### Computed values of band gap and ionisation energy for films that contain barium

The band gap and ionisation energy of 13 films that contain barium were obtained from PBE calculations run in SIESTA, and the results are tabulated here. Structural relaxation had been done beforehand with PBEsol.

```
crystal           crystal structure    film  band gap (eV)  ionisation energy (eV)
BaHfTe3(100)                   Pnma  12.0 Å            0.6                   4.948
Ba3In2O6(101)                I4/mmm  12.3 Å            1.1                   4.149
BaP2C(10-10)                   R-3m   7.5 Å            1.1                   4.171
BaSrPI(11-20)                   R3m   9.2 Å            1.6                   2.655
BaZrS3(001)                    Pnma   6.9 Å            1.6                   5.878
BaSrZn2S2O2(010)               Amm2   9.6 Å            2.3                   4.245
Ba2Bi2Se3O2(010)               C2/m   4.2 Å            2.4                   4.810
Ba2LaNbO6(010)                 C2/m   6.1 Å            2.8                   4.326
Ba2LaTaO6(010)                 C2/m  12.1 Å            2.8                   4.558
BaLa2ZrO6(001)               P2_1/c  12.0 Å            3.0                   3.914
BaTe(110)                 rock salt   4.9 Å            3.0                   4.110
BaSrHf2O6(100)                I-42m   8.7 Å            3.7                   5.522
BaCSNCl(010)                 P2_1/m   9.2 Å            4.1                   5.604
```

Of the crystals in the table, BaCSNCl(010) had the largest band gap, at 4.1 eV, and BaHfTe3(100) the smallest, at 0.6 eV. The band gaps did not follow the ionisation energies in any clear way. Although BaP2C(10-10) and BaTe(110) were almost equal in ionisation energy (4.171 eV and 4.110 eV), their band gap was not: 1.1 eV for BaP2C(10-10) and 3.0 eV for BaTe(110).